This section reports calculated values of the ionisation energy, mean nearest-neighbour distance and electron affinity for 12 films that contain antimony. All calculations were carried out in VASP at the PBE level.

| crystal | crystal structure | film | ionisation energy (eV) | mean nearest-neighbour distance (Å) | electron affinity (eV) |
|---|---|---|---|---|---|
| Li2NbSbO6(11-20) | R-3 | 10.4 Å | 7.157 | 1.94 | 5.0 |
| Ga2SbP(100) | Pmn2_1 | 4.1 Å | 5.340 | 2.40 | 3.7 |
| Al4GaSbAs4(11-20) | R3m | 8.3 Å | 5.112 | 2.49 | 4.1 |
| AlGaSbP(11-20) | R3m | 6.2 Å | 5.029 | 2.45 | 4.8 |
| AlGa2Sb3(100) | Imm2 | 4.4 Å | 4.921 | 2.65 | 3.9 |
| AlGa4Sb5(11-20) | R3m | 4.4 Å | 4.879 | 2.65 | 3.9 |
| Al5GaSb6(010) | Cm | 6.6 Å | 4.823 | 2.69 | 4.8 |
| Al3GaSb4(11-20) | R3m | 11.0 Å | 4.744 | 2.68 | 4.2 |
| AgSbTeSe(11-20) | P3m1 | 6.4 Å | 4.624 | 2.68 | 4.5 |
| GaIn2Sb2As(100) | Imm2 | 8.9 Å | 4.605 | 2.62 | 3.9 |
| BiSb(010) | P2_1/m | 11.2 Å | 4.464 | 2.91 | 4.3 |
| CdSb4(001) | P2_1/c | 4.5 Å | 4.238 | 2.83 | 3.7 |

The largest mean nearest-neighbour distance in the table belongs to BiSb(010) (2.91 Å), whereas the smallest mean nearest-neighbour distance is found for Li2NbSbO6(11-20) (1.94 Å). In general, the ionisation energy is lower where the mean nearest-neighbour distance is larger. Against this tendency, Al5GaSb6(010) has a larger mean nearest-neighbour distance than GaIn2Sb2As(100) (2.69 Å and 2.62 Å) but a higher ionisation energy (4.823 eV and 4.605 eV).